Calculated defect formation energy and density of states near the Fermi level of point defects in crystals that contain sulfur

The table below lists the defect formation energy and density of states near the Fermi level of 11 point defects in crystals that contain sulfur, as calculated with r2SCAN+rVV10 in the unnamed code.

```
crystal    crystal structure                                                      defect  defect formation energy (eV)  DOS within 0.4 eV of the Fermi level (states/eV per atom)
TiMoSe2S2               P3m1                           Mo interstitial, cell of 25 atoms                         -0.90                                                      0.368
TaS2                     R3m                            H interstitial, cell of 25 atoms                         -0.55                                                      0.412
TaMo3S8                 Pmm2                            O interstitial, cell of 25 atoms                         -0.14                                                      0.206
Sn2TeSeS2               P3m1                            H interstitial, cell of 37 atoms                          0.40                                                      0.220
MoSnSe2S2               P3m1          Se-on-Sn antisite (next to 6 Se), cell of 36 atoms                          0.85                                                      0.174
Ni3S4                  Fd-3m                          Ni-on-S antisite, cell of 28 atoms                          1.43                                                      0.501
TaWSe2S2                P3m1                            S interstitial, cell of 25 atoms                          1.58                                                      0.279
NbMoS4                 P-6m2                  S vacancy (next to 3 Nb), cell of 23 atoms                          2.68                                                      0.229
ReMo3TeS7               P3m1                   S vacancy (site 6 of 7), cell of 35 atoms                          3.28                                                      0.243
Co5NiS8                F-43m  Ni-on-S antisite (next to 3 Co and 1 Ni), cell of 28 atoms                          3.73                                                      0.717
TaWMo2S8                Pmm2    W-on-S antisite (next to 1 Mo and 2 W), cell of 24 atoms                          5.14                                                      0.212
```

Within this set of crystals, the density of states near the Fermi level does not appear to depend on the defect formation energy in any systematic way. The defect formation energy is highest for the W-on-S antisite in TaWMo2S8, at 5.14 eV, and lowest for the Mo interstitial in TiMoSe2S2, at -0.90 eV. A mean defect formation energy of 0.48 eV is found for the 4 crystals that contain selenium, as against 2.22 eV for the rest of the table.

All defects are taken to be neutral. Their energies are given for atoms exchanged with the pure elements.